# Computed distance to the site's neighbours and change in volume per atom for point defects in crystals that contain oxygen

For 12 point defects in crystals that contain oxygen, we calculated the distance to the site's neighbours and change in volume per atom with PBEsol, using VASP, and the results are collected in the table below.

```
crystal  crystal structure                                                             defect  mean distance to neighbours (Å)  change in volume (%)
LiNbO3                C2/m                                         Co-doped, cell of 30 atoms                           2.1240                  -3.6
SnSiO4                Cmmm  Al-doped, +1% biaxial strain in the (001) plane, cell of 24 atoms                           1.9454                  -2.3
YH3O3                 P6_3                                         Sc-doped, cell of 28 atoms                           2.3668                  -2.1
Mg3MnO4              Pm-3m                                         Fe-doped, cell of 32 atoms                           2.1203                  -0.7
Ca3GeO                Imma                                         As-doped, cell of 30 atoms                           3.3306                  -0.4
MgNi4O8               R-3m                                                            3.12% N                           1.8625                  -0.2
ZnCdO2                P3m1                                                           11.1% Sn                           2.0786                   0.4
InCuO2                R-3m                                                           14.3% Sn                           2.1203                   0.9
WO3                 P6/mmm                                                           11.1% Nb                           1.9572                   1.0
HfWO5                 Pmm2                                                              10% N                           2.0175                   2.1
BaSnO2                P4mm                                                             25% In                           2.2481                   2.8
MgO              rock salt                                                           12.5% Au                           2.2762                   7.1
```

The largest distance to the site's neighbours in the table belongs to As-doped Ca3GeO (3.3306 Å), and the smallest belongs to MgNi4O8 with 3.12% N (1.8625 Å). The data give no clear sign that the distance to the site's neighbours depends on the change in volume per atom in this set.